## Comparing point defects in crystals that contain sodium by distance to the site's neighbours, change in volume per atom and substitution energy

The table below lists the distance to the site's neighbours, change in volume per atom and substitution energy of 7 point defects in crystals that contain sodium, all calculated with PET-OMAD-S in UPET 0.3.1.

```
crystal      crystal structure                      defect  mean distance to neighbours (Å)  change in volume (%)  substitution energy (eV)
NaLiTaNbO6                  R3  Pb-doped, cell of 40 atoms                            2.527                   2.7                      2.59
NaPd3O4                  Pm-3n  Cd-doped, cell of 32 atoms                            2.409                   1.3                      0.94
Na2CaOF2                P4/mmm  Cd-doped, cell of 24 atoms                            2.259                   1.3                      1.99
NaAu2              cubic Laves  Cd-doped, cell of 24 atoms                            3.244                  -0.6                      0.67
K4Na4AsPCl2                 Pm  Se-doped, cell of 24 atoms                            3.235                  -0.7                      0.71
NaLuS2                    R-3m  Cd-doped, cell of 28 atoms                            2.751                  -1.6                      1.98
NaIO4                   I4_1/a  Ca-doped, cell of 24 atoms                            2.469                  -2.8                     -3.85
```

In terms of change in volume per atom, Ca-doped NaIO4 sits at the low end with -2.8 % and Pb-doped NaLiTaNbO6 at the high end with 2.7 %. On the whole, the substitution energy and the change in volume per atom go up together: a higher substitution energy tends to come with a larger change in volume per atom. The trend breaks for Cd-doped NaLuS2 and Cd-doped NaAu2. Cd-doped NaLuS2 has a substitution energy of 1.98 eV and Cd-doped NaAu2 one of 0.67 eV, yet the change in volume per atom is -1.6 % for Cd-doped NaLuS2 and -0.6 % for Cd-doped NaAu2, so smaller for Cd-doped NaLuS2. Compare Cd-doped Na2CaOF2 and Cd-doped NaLuS2. Their substitution energies are close, 1.99 eV and 1.98 eV, while their changes in volume per atom are clearly apart, 1.3 % and -1.6 %.